Here we have 11 crystals that contain fluorine, and for each one the band gap, volume per atom and density were calculated with PBE, using VASP.

| crystal | band gap (eV) | volume per atom (Å³) | density (g/cm³) |
|---|---|---|---|
| Na2F (CdI2 type) | 0.000 | 20.2 | 1.8 |
| Na2VF6 (P-31m) | 0.000 | 13.3 | 2.9 |
| CaZnF4 (I4_1/a) | 5.103 | 13.4 | 3.8 |
| SnPbF4 (P2_1) | 3.281 | 19.1 | 5.8 |
| Ca3MgF8 (Cmmm) | 6.487 | 13.1 | 3.1 |
| ZnPtF6 (R-3) | 1.938 | 13.3 | 5.9 |
| CsInPb2F6 (R3) | 3.595 | 22.6 | 5.7 |
| RbFeF3 (cubic perovskite) | 0.000 | 15.0 | 4.4 |
| LiCuF2 (P4/mmm) | 0.000 | 11.1 | 4.1 |
| YHF (half-Heusler) | 0.000 | 13.3 | 4.5 |
| Rb3NaMg4F12 (Im-3m) | 6.669 | 13.6 | 3.7 |

In this table the volume per atom and the band gap don't show any clear relation to each other. CaZnF4 and ZnPtF6 have nearly the same volume per atom, 13.4 Å³ and 13.3 Å³, yet their band gaps are clearly apart, at 5.103 eV and 1.938 eV.